The table lists the maximum zone-centre phonon frequency without LO shift, elastic constant C44, volume per atom and density of 12 crystals that contain molybdenum. All values were calculated with PET-OMat-S in UPET.

```
crystal               max. phonon at Γ, no LO shift (cm⁻¹)  C44 (GPa)  volume per atom (Å³)  density (g/cm³)
TiMoN2 (P4/mmm)                                      456.3      40.75                 9.857             7.24
WMoSi (half-Heusler)                                 242.8      27.37                17.826             9.56
KMoAsCl2 (P-6m2)                                     275.4      16.87                27.341             3.41
Al2MoO6 (P-31m)                                      792.9     198.84                 9.547             4.75
WMoC (P3m1)                                          616.1     126.72                12.632            12.79
TiMo8 (I4/mmm)                                       269.3      80.67                15.775             9.54
NbMoN2 (P6_3/mmc)                                    633.3     246.97                10.567             8.52
CsMo2BiO8 (P-3m1)                                    881.1       9.93                23.203             3.95
TiMoSi (P3m1)                                        400.5      55.30                16.122             5.90
InFeMo (I4mm)                                        253.8      73.46                15.988             9.23
WMo2N3 (P6_3/mmc)                                    567.9     276.11                10.097            11.45
CdMoSnO6 (P312)                                      691.6      23.74                13.308             5.87
```

The highest elastic constant C44 belongs to WMo2N3 (276.11 GPa). The lowest elastic constant C44 belongs to CsMo2BiO8 (9.93 GPa). Sorting by volume per atom roughly reverses the order by elastic constant C44. Crystals with a larger volume per atom mostly have a lower elastic constant C44. One exception is WMoC. It has a larger volume per atom than TiMoN2 (12.632 Å³ against 9.857 Å³), but its elastic constant C44 is higher (126.72 GPa against 40.75 GPa).